**Table of Young's modulus and formation energy for crystals of space group C2/m**

Each of the 9 crystals of space group C2/m in the table has its Young's modulus and formation energy listed, as calculated with r2SCAN in the unnamed code.

```
crystal	Young's modulus (GPa)	formation energy (eV/atom)
Ti2Co3PtIr2	398	-0.446
Ca2MgHg3O6	57	-1.828
MgTa2O6	139	-3.049
GdGa3O6	163	-2.404
TaIr5	513	-0.385
Y2Sc3AlN6	323	-1.849
HfZn3AlGa2	134	-0.184
Ni2BC	207	0.162
MoP2	308	-0.525
```

The formation energy ranges from -3.049 eV/atom for MgTa2O6 up to 0.162 eV/atom for Ni2BC. Knowing the formation energy of a crystal in this table tells little about its Young's modulus.